**Exercise: formation energy and density of crystals of two elements**

Below are 6 crystals of two elements. Their formation energy and density were computed at the WC level with GPAW 26.7.0. The calculations do not produce the mean atomic mass. That value is fixed by the composition of each crystal.

\begin{tabular}{lrrrr}
\hline
crystal & structure & formation energy (eV/atom) & mean atomic mass (u) & density (g/cm³) \\
\hline
Mg3Bi2 & P-3m1 & -0.2605 & 98.17 & 5.905 \\
HfS2 & Fd-3m & -1.5995 & 80.87 & 6.028 \\
HfO2 & fluorite & -3.5100 & 70.16 & 10.864 \\
TaAl5 & P6\_322 & -0.1651 & 52.64 & 5.440 \\
Al3Sn & Pm-3n & 0.2018 & 49.91 & 4.202 \\
CrSi2 & P6\_422 & -0.4156 & 36.06 & 5.117 \\
\hline
\end{tabular}

Compare any two crystals in the table. In most cases, the one with the higher density has the lower formation energy. Mg3Bi2 and CrSi2 run against this tendency. Although Mg3Bi2 has the higher density (5.905 g/cm³, compared with 5.117 g/cm³ for CrSi2), its formation energy of -0.2605 eV/atom is higher than the -0.4156 eV/atom of CrSi2. Of all the crystals, HfO2 has the highest density, with 10.864 g/cm³. At the other end stands Al3Sn, with 4.202 g/cm³.